# Crystals of space group Pmm2 that contain sulfur: calculated shear modulus and lattice parameter a

The shear modulus and lattice parameter a of 14 crystals of space group Pmm2 that contain sulfur were calculated with PET-MAD-S 1.6+D3(BJ), using UPET, and are collected in the table.

| crystal | shear modulus (GPa) | a (Å) |
|---|---|---|
| Mg3HgSe2S2 | 17.64 | 4.140 |
| MgCd3Te2SeS | 14.92 | 4.372 |
| Cd2Hg2SeS3 | 12.48 | 4.206 |
| Cd3HgSe2S2 | 13.66 | 4.238 |
| WMo3S8 | 45.44 | 3.175 |
| Zn2Cd2SeS3 | 22.05 | 3.967 |
| Be3HgSe2S2 | 39.38 | 3.633 |
| Zn3HgSe2S2 | 23.06 | 3.942 |
| TaReMo2S8 | 41.57 | 3.190 |
| Mg2Cd2Te2SeS | 15.26 | 4.351 |
| Mg2Zn2TeS3 | 24.02 | 3.998 |
| WMo3Se2S6 | 40.18 | 3.203 |
| MgZn2CdTeS3 | 23.01 | 4.011 |
| Mg3CdTe2SeS | 15.07 | 4.331 |

Among the entries, the largest lattice parameter a belongs to MgCd3Te2SeS, at 4.372 Å, and the smallest to WMo3S8, at 3.175 Å. A larger lattice parameter a generally goes with a lower shear modulus in this set. Mg2Cd2Te2SeS and Cd2Hg2SeS3 run counter to this trend. The lattice parameter a is 4.351 Å for Mg2Cd2Te2SeS and 4.206 Å for Cd2Hg2SeS3, whereas the shear modulus is 15.26 GPa and 12.48 GPa, so that the shear modulus of Mg2Cd2Te2SeS is higher despite its larger lattice parameter a. A mean lattice parameter a of 3.189 Å is found for the 3 crystals that contain molybdenum, against 4.108 Å for the rest.